Effective electron mass and band gap of crystals of space group Fm-3m

Using FLEUR with PBE, effective electron mass and band gap were calculated for 12 crystals of space group Fm-3m. The table gives the results. Geometries come from an earlier relaxation with r2SCAN.

| crystal | electron mass (mₑ) | band gap (eV) |
|---|---|---|
| NaLaHf2O6 | 3.42 | 2.719 |
| Sr2ZrPbO6 | 0.38 | 2.691 |
| NaLaZr2O6 | 2.69 | 2.564 |
| Rb2SnCl6 | 0.51 | 2.562 |
| Ba2HfTiO6 | 0.66 | 2.480 |
| Ba2ZrTiO6 | 0.63 | 2.386 |
| SrTi2PbO6 | 0.65 | 1.951 |
| SrCaSn2O6 | 0.21 | 1.578 |
| Ba2TiPbO6 | 0.37 | 1.548 |
| SrSn2PbO6 | 0.22 | 1.433 |
| K3Sb | 0.12 | 0.798 |
| Mg2ZrHfO6 | 0.24 | 0.785 |

The effective electron mass mostly follows the band gap: the larger the one, the larger the other, with some exceptions. Sr2ZrPbO6 and Ba2HfTiO6 go against this: Sr2ZrPbO6 has the larger band gap (2.691 eV against 2.480 eV), yet its effective electron mass is smaller, 0.38 mₑ against 0.66 mₑ.

A further exception: Rb2SnCl6 has the larger band gap (2.562 eV against 1.951 eV for SrTi2PbO6), but its effective electron mass (0.51 mₑ) is smaller than the 0.65 mₑ of SrTi2PbO6. For NaLaZr2O6 the band gap is 2.564 eV and for Rb2SnCl6 it is 2.562 eV, nearly equal. The effective electron mass, however, is 2.69 mₑ for NaLaZr2O6 and 0.51 mₑ for Rb2SnCl6.